Crystals of four elements: formation energies

For 12 crystals of four elements, we calculated the formation energies with PBE in CP2K, and the results are listed in the table. Do not confuse the mean atomic mass with the calculated values. It is taken from the formula. A word of caution: whether all of these crystals can be made is not something these calculations reveal. Some exist only on paper.

```
crystal      structure  mean atomic mass (u)  formation energy (eV/atom)
Ag2Au7Sn2Bi       P3m1                 170.1                        0.01
CdW6PbSe6          P-6                 135.5                       -0.17
W3MoSi7Ge         I4mm                  76.4                       -0.29
GaInTeS             Pm                  86.1                       -0.45
TiNbInC          P-6m2                  66.9                       -0.61
Ti3Ir3Si2Ge      P-62m                  94.3                       -0.85
ZrNb3Mo2N6        P3m1                  53.8                       -0.87
TaPb2BiO6       P4/mmm                  90.0                       -1.52
ZrHfTaN3          P3m1                  82.1                       -1.57
SrSn2PbO6         Amm2                  62.8                       -1.66
HfTi2GeO8           Pm                  39.6                       -2.74
TaNbAl2O8          I-4                  38.0                       -2.80
```

You will see that formation energy and mean atomic mass tend to rise together: where the formation energy is higher, the mean atomic mass is mostly higher as well. The tendency does not hold everywhere. Take W3MoSi7Ge and Ti3Ir3Si2Ge: W3MoSi7Ge has the higher formation energy, -0.29 eV/atom against -0.85 eV/atom, but its mean atomic mass of 76.4 u is lower than the 94.3 u of Ti3Ir3Si2Ge. If we split the table, the 4 crystals that contain oxygen average -2.18 eV/atom in formation energy, and the rest average -0.60 eV/atom. The highest formation energy in the table belongs to Ag2Au7Sn2Bi, at 0.01 eV/atom, and the lowest to TaNbAl2O8, at -2.80 eV/atom.